### Summary of ionisation energy, minimum direct gap and electron affinity in films that contain oxygen

Below are 9 films that contain oxygen with their ionisation energy, minimum direct gap and electron affinity, all computed at the PBE0@PBE level using GPAW 26.7.0. Geometries were relaxed with PBEsol before the runs reported here.

| crystal | crystal structure | film | ionisation energy (eV) | minimum direct gap (eV) | electron affinity (eV) |
|---|---|---|---|---|---|
| GaInO3(0001) | R-3 | 9.4 Å | 8.057 | 4.21 | 3.85 |
| SiO2(001) | – | 9 Å, O at the surface | 9.867 | 6.36 | 3.54 |
| SiGeO4(010) | Pc | 5.1 Å | 10.053 | 6.94 | 3.11 |
| MgZnO2(11-20) | P3m1 | 4.9 Å | 7.548 | 4.76 | 2.79 |
| ZrO2(100) | – | 8 Å, O at the surface | 8.963 | 6.26 | 2.70 |
| La2CdSnO6(001) | P2_1/c | 6.0 Å | 6.941 | 4.24 | 2.70 |
| ZrGeO4(001) | I4_1/a | 10.5 Å | 9.206 | 6.74 | 2.54 |
| MgWO4(001) | P2/c | 4.9 Å | 9.352 | 7.03 | 2.32 |
| Li2CO3(001) | C2/c | 8.4 Å | 7.933 | 7.60 | 0.44 |

The largest electron affinity in the table belongs to GaInO3(0001) (3.85 eV), the smallest to Li2CO3(001) (0.44 eV). Broadly, a larger electron affinity goes with a smaller minimum direct gap in this set. SiO2(001) runs against this trend: its electron affinity is larger than that of La2CdSnO6(001) (3.54 eV against 2.70 eV), yet its minimum direct gap, at 6.36 eV, is larger than the 4.24 eV of La2CdSnO6(001).